**Maximum shift of a host atom and maximum gap near the Fermi level across selenium vacancies in crystals that contain selenium**

The table lists the maximum shift of a host atom and maximum gap near the Fermi level of 11 selenium vacancies in crystals that contain selenium, calculated with PBEsol in VASP.

```
crystal	crystal structure	defect	max. shift of a host atom (Å)	max. gap near the Fermi level (eV)
Cd3TeSeS	P3m1	Se vacancy, −1.5% biaxial strain in the (0001) plane, cell of 23 atoms	0.855	0.33
BiSbTeSe2	–	Se vacancy (next to 1 Bi and 2 Sb), sheet, cell of 19 atoms	0.136	0.51
Cd4HgTe3Se2	Imm2	Se vacancy (site 2 of 2), cell of 29 atoms	0.844	0.76
CdSbSe3	–	Se vacancy, sheet, cell of 29 atoms	0.795	0.78
ZrHf2Se6	–	Se vacancy (next to 3 Hf), sheet, cell of 26 atoms	0.324	0.78
Mg3Zn2CdSe6	P3m1	Se vacancy (site 2 of 6), cell of 35 atoms	0.624	1.29
MgZn3CdSe5	Imm2	Se vacancy (site 2 of 5), cell of 29 atoms	0.825	1.34
CdSe	zinc blende	Se vacancy, cell of 31 atoms	0.486	1.41
Zn2TeSe	P-4m2	Se vacancy, cell of 31 atoms	0.747	1.47
Mg3HgSeS3	Pm	Se vacancy, cell of 31 atoms	0.998	1.84
BeSe	zinc blende	Se vacancy, cell of 31 atoms	0.197	2.04
```

Comparing maximum gap near the Fermi level with maximum shift of a host atom across the table reveals no clear trend.